Calculations with r2SCAN in VASP have given us the effective electron mass and effective hole mass of 14 crystals of four elements, which are set out in the table below. No calculation stands behind the mean atomic mass, which we obtained from the formula of each crystal.

| crystal | structure | electron mass (mₑ) | mean atomic mass (u) | hole mass (mₑ) |
|---|---|---|---|---|
| BaCaMg4P4 | P2/m | 0.390 | 39.9 | 0.42 |
| Mg4ZnCdTe6 | Cm | 0.201 | 86.7 | 0.52 |
| Zn2BeHg3Se6 | Cm | 0.053 | 101.3 | 0.14 |
| HfTiSi2O8 | Immm | 0.902 | 34.2 | 1.74 |
| Sr3ZrHfO7 | I4mm | 0.548 | 53.7 | 1.41 |
| RbPbI2Br | Pmmm | 0.535 | 125.3 | 0.44 |
| Cu2HgSiTe4 | Aem2 | 0.062 | 108.3 | 0.15 |
| Ge3TeSeS | P3m1 | 0.263 | 76.1 | 0.37 |
| Sc3In4BN8 | P3m1 | 0.185 | 44.8 | 0.52 |
| ZnCd5SeS5 | P31m | 0.151 | 72.2 | 0.41 |
| ScTaSn2O6 | Amm2 | 0.392 | 55.9 | 0.60 |
| TaNbV2O10 | Pm | 0.830 | 38.3 | 2.01 |
| KYMgH6 | P3m1 | 0.615 | 17.6 | 0.43 |
| BaTiAl2O6 | R32 | 1.081 | 33.5 | 1.00 |

There is a general tendency for the effective electron mass to be larger where the effective hole mass is larger, even if not every crystal follows it. This tendency does not hold everywhere. Sc3In4BN8 has a larger effective hole mass than BaCaMg4P4 (0.52 mₑ against 0.42 mₑ), yet its effective electron mass of 0.185 mₑ is smaller than the 0.390 mₑ of BaCaMg4P4. Likewise, ScTaSn2O6 does not follow the pattern when set beside KYMgH6. Its effective hole mass is larger (0.60 mₑ compared with 0.43 mₑ), while its effective electron mass is smaller (0.392 mₑ compared with 0.615 mₑ).